**Density of states near the Fermi level and maximum atomic spin moment of point defects in crystals that contain vanadium**

I calculated the density of states near the Fermi level and maximum atomic spin moment of 7 point defects in crystals that contain vanadium with PBE+D3(BJ) in VASP, and the table below lists the results.

```
crystal	crystal structure	defect	DOS within 0.4 eV of the Fermi level (states/eV per atom)	max. spin moment of an atom (μB)
VWMo2Se8	P-6m2	Se vacancy (site 2 of 4), cell of 35 atoms	0.215	0.25
VPBr	P6_3mc	Se-doped, cell of 24 atoms	0.632	0.51
VMoTe3S	P3m1	Mo vacancy, cell of 23 atoms	0.595	0.58
VMoS4	P-6m2	Mo vacancy, cell of 23 atoms	0.623	0.68
VS2	P6_3/mmc	F interstitial, cell of 25 atoms	0.463	0.76
VMoSe2S2	P-6m2	W-doped, +2.4% biaxial strain in the (0001) plane, cell of 24 atoms	0.240	0.87
VPtTe2Se2	Pm	P-doped, cell of 24 atoms	0.484	1.15
```

The density of states near the Fermi level ranges from 0.215 states/eV per atom for the Se vacancy in VWMo2Se8 to 0.632 states/eV per atom for Se-doped VPBr. As far as I can tell, the maximum atomic spin moment and the density of states near the Fermi level vary independently in this table. Averaged over the 3 crystals that contain selenium, the density of states near the Fermi level is 0.313 states/eV per atom. For the rest it is 0.578 states/eV per atom.